Films with (11-20) faces: band gap, work function and surface energy

For 10 films with (11-20) faces, we calculated the band gap, work function and surface energy with LDA, using CP2K 2026.2, and collect the results here.

```
crystal          crystal structure    film  band gap (eV)  work function (eV)  surface energy (J/m²)
Ni2AsP(11-20)                P-6m2   8.7 Å           0.00                 5.1                  1.382
MoP(11-20)                 WC type   9.6 Å           0.00                 4.9                  2.965
HgGeSb2(11-20)                 R3m   6.7 Å           0.00                 4.9                  0.390
NiCu(11-20)                   R-3m   6.2 Å           0.00                 4.9                  2.629
ZnCoAsBr(11-20)                R3m   5.3 Å           0.00                 4.8                  0.470
CoSi2(11-20)             CdI2 type   4.2 Å           0.00                 4.8                  1.786
Al(11-20)                      hcp   5.7 Å           0.00                 4.1                  1.060
Zr(11-20)                      hcp  11.1 Å           0.00                 3.5                  1.925
La2Ni2I(11-20)               P-6m2   4.1 Å           0.00                 3.3                  1.139
Y(11-20)                       hcp   9.0 Å           0.00                 3.2                  1.214
```

Of all entries, MoP(11-20) has the highest surface energy, at 2.965 J/m², and HgGeSb2(11-20) the lowest, at 0.390 J/m². In this table, surface energy and work function show no clear relation.